# Calculated densities of states near the Fermi level of crystals of two elements

Calculations with LDA in Quantum ESPRESSO were carried out for 8 crystals of two elements. The resulting densities of states near the Fermi level are summarized in the table. The calculations were carried out on structures that had already been relaxed with PBEsol. The mean atomic mass listed in the table is obtained from the formula alone, not from the calculations.

| crystal | mean atomic mass (u) | DOS within 0.2 eV of the Fermi level (states/eV per atom) |
|---|---|---|
| KC8 (P6/mmm) | 15 | 0.24 |
| Al4Ag (I4/mmm) | 43 | 0.33 |
| PdO2 (rutile) | 46 | 0.77 |
| Al6Ir (I4/mmm) | 51 | 0.34 |
| Fe3As (Pm-3n) | 61 | 0.67 |
| TiSe (Pnma) | 63 | 0.55 |
| Zr2Al (I4/mcm) | 70 | 1.09 |
| Ru2Si (P-62m) | 77 | 0.74 |

The density of states near the Fermi level is highest for Zr2Al (1.09 states/eV per atom) and lowest for KC8 (0.24 states/eV per atom). In most cases, the density of states near the Fermi level is higher where the mean atomic mass is higher. The tendency does not hold for TiSe and PdO2. With a mean atomic mass of 63 u, TiSe exceeds PdO2 (46 u), but its density of states near the Fermi level, 0.55 states/eV per atom, is lower than that of PdO2, 0.77 states/eV per atom.